Computed outward shift of the neighbours, defect formation energy and maximum shift of a host atom of carbon vacancies in crystals that contain carbon

Below are outward shift of the neighbours, defect formation energy and maximum shift of a host atom of 15 carbon vacancies in crystals that contain carbon. They come from PET-OMat-S calculations run in UPET.

```
crystal	crystal structure	defect	mean outward shift of neighbours (Å)	defect formation energy (eV)	max. shift of a host atom (Å)
SiC4	R3m	C vacancy (site 4 of 8), cell of 39 atoms	0.194	5.245	0.25
Si4SnC5	Cm	C vacancy (site 3 of 5), cell of 29 atoms	0.055	3.717	0.08
SnC	I-4m2	C vacancy, −1.5% biaxial strain in the (001) plane, cell of 31 atoms	-0.074	1.746	0.15
TaNbC2	P-6m2	C vacancy (next to 2 Nb and 3 Ta), cell of 31 atoms	0.040	1.585	0.08
HfTi2CN2	Imm2	C vacancy, cell of 29 atoms	0.100	1.540	0.15
ZrHfC2	P4/mmm	C vacancy (next to 4 Hf and 2 Zr), cell of 31 atoms	0.088	1.226	0.09
ZrHf4C5	C2/m	C vacancy (next to 6 Hf), cell of 29 atoms	0.095	1.151	0.11
Si3Ge2C	Imm2	C vacancy, cell of 29 atoms	-0.090	0.795	0.44
Al2TeC	R3m	C vacancy, cell of 27 atoms	0.196	0.674	0.52
HfTa4C5	C2/m	C vacancy (next to 2 Hf and 4 Ta), cell of 29 atoms	0.078	0.594	0.11
TiTaNbC3	I4mm	C vacancy (next to 1 Nb, 4 Ta and 1 Ti), cell of 29 atoms	0.085	0.469	0.09
SiC5	P3m1	C vacancy (site 1 of 5), +0.75% biaxial strain in the (0001) plane, cell of 53 atoms	0.099	0.262	0.14
TiVCN	R3m	C vacancy, cell of 27 atoms	0.132	0.194	0.16
VBC	P-6m2	C vacancy, cell of 35 atoms	-0.002	-0.387	0.19
GeSn2C	P-4m2	C vacancy, cell of 31 atoms	-0.115	-1.627	0.29
```

Of all entries, the C vacancy in Al2TeC has the largest outward shift of the neighbours (0.196 Å). The C vacancy in GeSn2C has the smallest (−0.115 Å). In these data, the outward shift of the neighbours does not follow the defect formation energy in any clear way. Averaged over the 3 crystals that contain tin, the outward shift of the neighbours is −0.045 Å. The remaining crystals give 0.085 Å. The defect energies refer to the pure elements as the source and sink of atoms. The defects carry no charge.